Crystals that contain oxygen compared by formation energy, effective electron mass, effective hole mass and volume per atom

The following table brings together 8 crystals that contain oxygen, with formation energy, effective electron mass, effective hole mass and volume per atom for each, as calculated with PBE in the program SIESTA.

| crystal | formation energy (eV/atom) | electron mass (mₑ) | hole mass (mₑ) | volume per atom (Å³) |
|---|---|---|---|---|
| Ca2ZrTiO6 (Fm-3m) | −3.29 | 0.582 | 1.2 | 12.85 |
| KLiTa2O6 (R3m) | −2.78 | 0.625 | 1.6 | 12.83 |
| ScAlGa2O6 (R3) | −2.53 | 0.356 | 2.1 | 10.26 |
| Zr2Pb3O7 (I4/mmm) | −2.26 | 0.412 | 0.6 | 15.58 |
| CaZn3O4 (P3m1) | −1.89 | 0.280 | 1.0 | 13.51 |
| K6BiSbO8 (P2) | −1.50 | 0.573 | 4.6 | 17.54 |
| LiBiO3 (R-3) | −1.09 | 0.309 | 3.4 | 13.32 |
| KAuO2 (P2_1/c) | −0.78 | 0.957 | 1.5 | 16.45 |

At one end of the range stands KAuO2, whose formation energy of −0.78 eV/atom is the highest here. At the other end is Ca2ZrTiO6, with −3.29 eV/atom. There is a general trend linking the two properties. Crystals whose formation energy is higher mostly have a volume per atom that is larger too. The trend does not always hold. ScAlGa2O6 has a higher formation energy than Ca2ZrTiO6 (−2.53 eV/atom against −3.29 eV/atom), yet its volume per atom is smaller: 10.26 Å³ compared with 12.85 Å³.